For 9 crystals that contain hafnium, the mean nearest-neighbour distance and density were calculated with PBE, using CP2K. The results are gathered in the table below.

<table>
<tr><th>crystal</th><th>mean nearest-neighbour distance (Å)</th><th>density (g/cm³)</th></tr>
<tr><td>HfRh3Ir3As4 (Amm2)</td><td>2.4764</td><td>12.96</td></tr>
<tr><td>HfNiSi4 (R-3m)</td><td>2.3969</td><td>6.18</td></tr>
<tr><td>HfS2 (P4_2/nmc)</td><td>2.5197</td><td>6.61</td></tr>
<tr><td>HfNbVN3 (Imm2)</td><td>2.1309</td><td>9.57</td></tr>
<tr><td>Hf2GeN4 (P2_1/m)</td><td>1.9558</td><td>7.77</td></tr>
<tr><td>SrHfBi2Sb4 (P4/mmm)</td><td>3.2836</td><td>8.45</td></tr>
<tr><td>ZrHfTi2O8 (P-1)</td><td>1.9867</td><td>5.82</td></tr>
<tr><td>Zr2HfN3 (Immm)</td><td>2.2654</td><td>9.28</td></tr>
<tr><td>Hf3O (R-3c)</td><td>2.2483</td><td>13.24</td></tr>
</table>

The mean nearest-neighbour distance ranges from 1.9558 Å for Hf2GeN4 to 3.2836 Å for SrHfBi2Sb4. For these crystals the density does not follow the mean nearest-neighbour distance in any clear way. A similar mean nearest-neighbour distance does not mean a similar density. HfRh3Ir3As4 (2.4764 Å) and HfS2 (2.5197 Å) show this, with densities of 12.96 g/cm³ and 6.61 g/cm³. Volumes calculated with PBE tend to be slightly larger than measured ones, which makes the densities slightly too low.